We calculated the band gap, lattice parameter a and density of 7 crystals of space group I-43d with PBE, using Quantum ESPRESSO 7.5, and list them in the table.

```
crystal  band gap (eV)    a (Å)  density (g/cm³)
Si3Sb4           0.000   9.1591              4.9
Si3P4            0.000   8.0824              2.6
Si3As4           0.000   8.4706              4.2
Sr4Bi3           0.000  10.2065              6.1
Sn3N4            0.256   7.5406              6.4
Zr3N4            1.541   7.6566              4.9
Si3N4            4.042   6.4916              3.4
```

The lattice parameter a ranges from 6.4916 Å for Si3N4 up to 10.2065 Å for Sr4Bi3. On the whole, the lattice parameter a is smaller where the band gap is larger, although the rule is not strict. Not every pair fits, however. Compared with Sn3N4, Zr3N4 has the larger band gap, 1.541 eV against 0.256 eV, and still its lattice parameter a of 7.6566 Å is larger than the 7.5406 Å of Sn3N4. The 3 crystals that contain nitrogen have a mean lattice parameter a of 7.2296 Å, against 8.9796 Å for the others. PBE usually gives volumes slightly larger than measured, and so densities slightly too low.